**Computed mean nearest-neighbour distance, formation energy and density of crystals of four elements**

For 9 crystals of four elements, the mean nearest-neighbour distance, formation energy and density were computed with PBE in VASP. The table shows them. For completeness: the mean atomic mass is derived from the formula alone.

```
crystal	mean atomic mass (u)	mean nearest-neighbour distance (Å)	formation energy (eV/atom)	density (g/cm³)
La2Pt2SiGe (Imm2)	128	2.70	-1.13	9.32
Mn2Al3InCo2 (Fmmm)	53	2.57	-0.16	6.65
MnCdTeSe (I-4m2)	93	2.66	-0.38	5.06
Zr2NiPtSn2 (R3m)	112	2.68	-0.85	9.00
Sr2Zr2Bi3Cl3 (Amm2)	109	2.87	-1.03	5.44
HfIrRu2O8 (C2/m)	58	1.99	-1.53	8.58
CoNi2Ru2Si10 (Imm2)	44	2.35	-0.37	5.23
LiAlIr4O8 (F-43m)	66	1.97	-0.94	9.68
BaSrMn2O6 (Fm-3m)	43	2.11	-2.20	6.05
```

Sr2Zr2Bi3Cl3 has the largest mean nearest-neighbour distance in the table (2.87 Å). The smallest mean nearest-neighbour distance belongs to LiAlIr4O8 (1.97 Å). There is a tendency for the mean nearest-neighbour distance to be larger in crystals whose mean atomic mass is higher. An exception is LiAlIr4O8: its mean atomic mass is higher than that of CoNi2Ru2Si10 (66 u against 44 u), yet its mean nearest-neighbour distance is smaller (1.97 Å against 2.35 Å).